Computed band gap on the k-point mesh, formation energy and net spin moment per atom outside the frozen 4f shells for crystals of four elements

This table gives calculated band gap on the k-point mesh, formation energy and net spin moment per atom outside the frozen 4f shells for 6 crystals of four elements. The calculations used PBE+U and were run in VASP 6.6.1. Gaps under 0.1 eV are given as zero.

| crystal | structure | gap on the k-point mesh (eV) | formation energy (eV/atom) | net moment per atom, without frozen 4f (μB) |
|---|---|---|---|---|
| GdHo2Fe2Ge7 | Amm2 | 0.00 | -0.535 | 0.6 |
| GdHo2NiOs | C2/m | 0.00 | -0.258 | 1.5 |
| DyVTlO4 | P4/nmm | 0.39 | -2.525 | 0.0 |
| ErTaCrO6 | C2 | 1.10 | -3.129 | 0.2 |
| Sr2SmFe3O8 | P4/mmm | 1.42 | -2.569 | 0.0 |
| SmV2BiO6 | P1 | 1.77 | -2.641 | 0.0 |

On the whole, the formation energy drops as the band gap on the k-point mesh rises, though not in every case. Sr2SmFe3O8 and ErTaCrO6 run the other way. The band gap on the k-point mesh of Sr2SmFe3O8, at 1.42 eV, is larger than the 1.10 eV of ErTaCrO6, yet the formation energy of Sr2SmFe3O8 is higher, at -2.569 eV/atom against -3.129 eV/atom.